This table gives the volume per atom and density of 21 crystals of space group P3_121 as calculated with PBE in VASP. The mean atomic mass is given for reference and is obtained from the formula alone.

| crystal | volume per atom (Å³) | density (g/cm³) | mean atomic mass (u) |
|---|---|---|---|
| Ta | 18.3 | 16.43 | 180.95 |
| RbH2 | 41.2 | 1.18 | 29.16 |
| Hf | 22.3 | 13.30 | 178.49 |
| Zn2S | 26.9 | 3.35 | 54.27 |
| Os | 14.3 | 22.04 | 190.23 |
| LiF | 10.1 | 2.13 | 12.97 |
| SiO2 | 13.3 | 2.50 | 20.03 |
| CdTe | 32.4 | 6.15 | 120.00 |
| Te | 35.0 | 6.05 | 127.60 |
| Bi | 35.1 | 9.88 | 208.98 |
| IrSi2Ge2 | 17.0 | 7.70 | 78.73 |
| BeCdO2 | 10.7 | 5.97 | 38.36 |
| CO2 | 7.4 | 3.30 | 14.67 |
| Be2Ge | 13.4 | 3.74 | 30.22 |
| BAs | 13.9 | 5.14 | 42.87 |
| Ru | 15.8 | 10.62 | 101.07 |
| Si2Br | 31.0 | 2.43 | 45.36 |
| PtSiGe3 | 18.8 | 7.80 | 88.21 |
| Sn | 29.4 | 6.70 | 118.71 |
| Li | 18.7 | 0.62 | 6.94 |
| Re | 15.2 | 20.41 | 186.21 |

Of all crystals in the table, Os has the highest density, at 22.04 g/cm³, and Li the lowest, at 0.62 g/cm³. In most pairs of crystals, the one with the higher density also has the higher mean atomic mass. Compare PtSiGe3 with Te: although PtSiGe3 has the higher density, 7.80 g/cm³ as opposed to 6.05 g/cm³, its mean atomic mass (88.21 u) is lower than that of Te (127.60 u). The lower density of Te comes from the space its atoms occupy. Its volume per atom is 35.0 Å³, while that of PtSiGe3 is 18.8 Å³, and this more than makes up for the heavier atoms of Te. With a density of 6.05 g/cm³ for Te and 5.97 g/cm³ for BeCdO2, the two crystals are almost alike in this respect, yet their mean atomic mass differs markedly, 127.60 u compared with 38.36 u.